**Exercise: comparing bulk modulus, Poisson's ratio and shear modulus across crystals of four elements**

We start from a table of 14 crystals of four elements. The columns give the bulk modulus, Poisson's ratio and shear modulus, which were obtained from PET-OMat-S+D3(BJ) calculations run in UPET 0.3.1. One column is different: the mean atomic mass is simply taken from the formula of each crystal.

```
crystal             bulk modulus (GPa)  mean atomic mass (u)  Poisson's ratio  shear modulus (GPa)
CrMoSO5 (Pm)                     19.33                  32.5           0.2770                10.13
MgZnSi2As4 (I-4)                 68.77                  55.7           0.2833                34.84
InBi2SbS6 (Cm)                   30.39                  84.7           0.2661                16.84
Cd2GeSnP4 (Aem2)                 63.99                  67.5           0.2911                31.06
Sb4SeS3I4 (Pm)                   21.35                  97.5           0.2451                13.11
MgZnBr3Cl (P-1)                  23.29                  60.8           0.2854                11.67
ZnAlSbTe (R3m)                   50.14                  85.4           0.2805                25.79
ZrTiCo2Bi2 (P-4m2)              131.93                 112.5           0.2790                68.39
TiSi8SnC10 (R3m)                196.04                  25.6           0.2307               128.69
Mg3Zn5Te2Se6 (P1)                51.74                  70.6           0.3341                19.30
Al2In4SbAs5 (Cm)                 55.04                  84.1           0.2974                25.79
BiSb3S4Br4 (Pm)                  23.92                  85.2           0.2821                12.20
CsRbK2Se6 (Cm)                   16.89                  77.0           0.2774                 8.83
Al2GaSbAs2 (P3m1)                62.20                  65.9           0.2669                34.34
```

Of all the crystals listed, Mg3Zn5Te2Se6 has the highest Poisson's ratio, 0.3341, while TiSi8SnC10 has the lowest, 0.2307. In this set of crystals, knowing the bulk modulus tells us little about the Poisson's ratio. Splitting the table helps here. The 3 crystals that contain magnesium average 0.3009 in Poisson's ratio, while the rest average 0.2721.

As always with such calculations, they do not show whether all of these crystals can be made, and some have only been studied on paper.